## Results for crystals of space group Pmm2: Poisson's ratio, Young's modulus and longitudinal speed of sound

Calculations were carried out with SevenNet at the SevenNet-0 level for 16 crystals of space group Pmm2. The Poisson's ratio, Young's modulus and longitudinal speed of sound obtained are listed below. Unlike the other quantities, the mean atomic mass follows from the composition alone and was not obtained from the calculations.

\begin{tabular}{lrrrr}
\hline
crystal & Poisson's ratio & mean atomic mass (u) & Young's modulus (GPa) & longitudinal speed of sound (km/s) \\
\hline
MnCoNiPt & 0.3154 & 91.91 & 164 & 4.308 \\
HfMoN2 & 0.3506 & 75.61 & 303 & 6.495 \\
AgAuPt2 & 0.4132 & 173.75 & 90 & 3.534 \\
Fe2CoNi & 0.3564 & 57.33 & 132 & 5.097 \\
NiIrSi2 & 0.3854 & 76.77 & 158 & 5.538 \\
MnFe2Ni2Pt3 & 0.3413 & 108.66 & 115 & 3.620 \\
GaB3As4 & 0.3104 & 50.23 & 114 & 5.487 \\
YZrHf2 & 0.4399 & 134.28 & 29 & 3.222 \\
NiCu5AgPt & 0.3728 & 84.92 & 116 & 4.374 \\
TiSnPb2O6 & 0.2920 & 67.70 & 79 & 3.730 \\
Ti2TaNbN4 & 0.3378 & 53.20 & 303 & 7.327 \\
NiCu5Sn2 & 0.4113 & 76.73 & 65 & 4.096 \\
KLaTi2O6 & 0.2468 & 36.97 & 171 & 6.402 \\
AlGaPN & 0.3177 & 35.42 & 95 & 5.998 \\
PdPtTeSe & 0.4367 & 127.02 & 33 & 3.424 \\
Ta3Nb3As2P4 & 0.3399 & 91.28 & 164 & 5.277 \\
\hline
\end{tabular}

Crystals with a higher Young's modulus tend to have a higher longitudinal speed of sound as well. Not every pair fits. For MnCoNiPt the Young's modulus is 164 GPa and the longitudinal speed of sound is 4.308 km/s. For AlGaPN they are 95 GPa and 5.998 km/s. The longitudinal speed of sound of MnCoNiPt is lower, although its Young's modulus is higher. The Young's modulus of MnFe2Ni2Pt3, 115 GPa, is close to that of GaB3As4, 114 GPa. The longitudinal speed of sound, however, is 3.620 km/s for MnFe2Ni2Pt3 and 5.487 km/s for GaB3As4.

Such calculations leave open whether all of these crystals can be produced, and some of them exist only on paper.